On the density, mean nearest-neighbour distance and Drude plasma energy of crystals of space group Cmmm

Calculations with PBEsol in VASP 6.6.1 provide the density, mean nearest-neighbour distance and Drude plasma energy of the 7 crystals of space group Cmmm gathered in the table below.

<table>
<tr><th>crystal</th><th>density (g/cm³)</th><th>mean nearest-neighbour distance (Å)</th><th>Drude plasma energy (eV)</th></tr>
<tr><td>TiTaMo4</td><td>10.82</td><td>2.6999</td><td>6.739</td></tr>
<tr><td>PdPt3</td><td>19.33</td><td>2.7532</td><td>7.778</td></tr>
<tr><td>V5Sn</td><td>7.31</td><td>2.5270</td><td>3.179</td></tr>
<tr><td>Nb3Pd</td><td>9.61</td><td>2.7482</td><td>6.101</td></tr>
<tr><td>CuAu3</td><td>17.20</td><td>2.7838</td><td>8.277</td></tr>
<tr><td>Al3RhRu2</td><td>8.12</td><td>2.5670</td><td>6.187</td></tr>
<tr><td>AgAu3</td><td>17.21</td><td>2.8766</td><td>8.636</td></tr>
</table>

A tendency can be seen between the two properties, in that a larger mean nearest-neighbour distance usually comes with a higher Drude plasma energy. Compare Nb3Pd and TiTaMo4. Although the mean nearest-neighbour distance of Nb3Pd is larger (2.7482 Å against 2.6999 Å), its Drude plasma energy (6.101 eV) is lower than the 6.739 eV of TiTaMo4.